**Crystals of space group I4mm that contain oxygen: mean nearest-neighbour distance and lattice parameter c**

For 11 crystals of space group I4mm that contain oxygen, the mean nearest-neighbour distance and lattice parameter c were calculated with revPBE using SIESTA, and the results are collected below.

| crystal | mean nearest-neighbour distance (Å) | c (Å) |
|---|---|---|
| SrTaZnO4 | 2.0458 | 13.169 |
| HfMoO5 | 1.8796 | 9.691 |
| HfWO5 | 1.8865 | 9.696 |
| VMoO5 | 1.8303 | 8.961 |
| TiWO5 | 1.8679 | 9.307 |
| SrZnOsO4 | 2.0251 | 12.855 |
| ZrWO5 | 1.8907 | 9.774 |
| NbMoO5 | 1.8896 | 9.368 |
| VWO5 | 1.8397 | 9.001 |
| TaNbO5 | 1.9237 | 9.620 |
| WSnO5 | 1.8811 | 9.456 |

Looking at the mean nearest-neighbour distance, VMoO5 is at the low end of the table with 1.8303 Å and SrTaZnO4 at the high end with 2.0458 Å. Crystals with a larger lattice parameter c mostly have a larger mean nearest-neighbour distance as well. HfMoO5 and NbMoO5 go against this: HfMoO5 has a lattice parameter c of 9.691 Å and NbMoO5 one of 9.368 Å, but the mean nearest-neighbour distance is 1.8796 Å for HfMoO5 and 1.8896 Å for NbMoO5, so that of HfMoO5 is smaller. The same break in the trend shows up for HfWO5 and TaNbO5. Although HfWO5 has the larger lattice parameter c of the two (9.696 Å versus 9.620 Å), its mean nearest-neighbour distance (1.8865 Å) is smaller than that of TaNbO5 (1.9237 Å). The series TiWO5 1.8679 Å, ZrWO5 1.8907 Å, HfWO5 1.8865 Å shows no steady trend in the mean nearest-neighbour distance down the group.